# Computed electron affinity and surface energy for a set of films with (001) faces

With Quantum ESPRESSO, the electron affinity and surface energy were computed at the PBEsol level for 9 films with (001) faces, which are collected in the following table.

```
crystal       crystal structure    film  electron affinity (eV)  surface energy (J/m²)
CsCl(001)             rock salt   6.9 Å                   1.060                    0.1
NaClO3(001)              P2_1/m  18.7 Å                   1.742                    0.1
LiCl(001)             rock salt  12.9 Å                   1.119                    0.2
PbSe(001)             rock salt  18.3 Å                   3.797                    0.2
Ca3AsN(001)                Pnma  13.3 Å                   1.523                    0.9
CaMgSi(001)                Pnma   8.2 Å                   2.485                    0.9
LaGaO3(001)                Pnma  11.0 Å                   3.582                    1.2
MgTi2O5(001)               Cmcm  15.0 Å                   3.862                    1.3
TiO2(001)                rutile   7.4 Å                   4.138                    1.8
```

Although the electron affinity is almost equal for PbSe(001) and MgTi2O5(001), at 3.797 eV and 3.862 eV, the surface energy differs markedly: 0.2 J/m² for PbSe(001) against 1.3 J/m² for MgTi2O5(001). For most crystals in the table, a larger electron affinity is accompanied by a higher surface energy. One deviation is found for NaClO3(001) and LiCl(001). The electron affinity is 1.742 eV for NaClO3(001) and 1.119 eV for LiCl(001), while the surface energy is 0.1 J/m² and 0.2 J/m², so the surface energy of NaClO3(001) is lower despite its larger electron affinity. Of the crystals listed, 3 contain chlorine. Their mean surface energy is 0.1 J/m², against 1.1 J/m² for the remaining entries.